## Exercise: volume per atom, shear modulus and formation energy for a set of crystals of space group P3m1

The values in the table were not taken from experiment but calculated with PET-OMat-S in UPET: they gave the volume per atom, shear modulus and formation energy of 10 crystals of space group P3m1. The mean atomic mass needed no calculation of the kind described above, since it followed from the formula alone.

```
crystal        volume per atom (Å³)  shear modulus (GPa)  mean atomic mass (u)  formation energy (eV/atom)
Ta3Mo3Si2C4                   12.45               129.53                    78                     −0.3878
Fe6Si3Ge2Sn                   14.11                75.07                    57                     −0.1852
ZrHfTi2Mo8                    17.55                55.43                    94                     −0.0505
HfTa2CrN4                     12.98                49.08                    81                     −0.8272
In8P3N5                       19.56                35.97                    68                      0.0720
Si2Ge3Pb                      25.32                28.60                    80                      0.1889
Zn4Se3S                       22.76                27.94                    66                     −0.7274
Ga3InSb4                      31.69                22.93                   101                     −0.1156
AlGaIn2Sb4                    33.31                20.74                   102                     −0.1065
Mg3Cd4HgSe4S4                 26.95                16.15                    73                     −0.8237
```

The table showed a tendency for the volume per atom to be smaller in crystals whose shear modulus was higher. This did not hold for Fe6Si3Ge2Sn and HfTa2CrN4. Although the shear modulus was higher for Fe6Si3Ge2Sn (75.07 GPa) than for HfTa2CrN4 (49.08 GPa), the volume per atom of Fe6Si3Ge2Sn (14.11 Å³) was larger than that of HfTa2CrN4 (12.98 Å³).